**Crystals of space group P3m1: minimum direct gap and mean nearest-neighbour distance**

The table covers 11 crystals of space group P3m1. Its columns give the minimum direct gap and mean nearest-neighbour distance, computed with optB88-vdW in SIESTA 5.4.2.

| crystal | minimum direct gap (eV) | mean nearest-neighbour distance (Å) |
|---|---|---|
| MgZn3O4 | 1.389 | 1.9926 |
| Al2InSb3 | 0.386 | 2.7317 |
| ZrHfSeS3 | 1.215 | 2.5860 |
| Zn2Cd3HgSe6 | 0.177 | 2.5929 |
| TiHgCO | 1.978 | 1.9585 |
| HfHgCO | 1.934 | 2.0580 |
| Al2GaAs3 | 0.857 | 2.4953 |
| ZrHgCO | 2.011 | 2.0670 |
| AlGa2As3 | 0.313 | 2.4984 |
| Si3GeC4 | 3.384 | 1.9167 |
| GaIn3Te2S2 | 0.257 | 2.6939 |

The largest minimum direct gap belongs to Si3GeC4, with 3.384 eV. The smallest minimum direct gap belongs to Zn2Cd3HgSe6, with 0.177 eV. Here minimum direct gap and mean nearest-neighbour distance mostly move in opposite directions. A larger minimum direct gap usually comes with a smaller mean nearest-neighbour distance. Compare Al2InSb3 and Zn2Cd3HgSe6. Al2InSb3 has the larger minimum direct gap, 0.386 eV against 0.177 eV. But its mean nearest-neighbour distance, 2.7317 Å, is larger than the 2.5929 Å of Zn2Cd3HgSe6. Here one element is replaced down its group: TiHgCO 1.978 eV, ZrHgCO 2.011 eV, HfHgCO 1.934 eV. The minimum direct gap shows no steady rise or fall.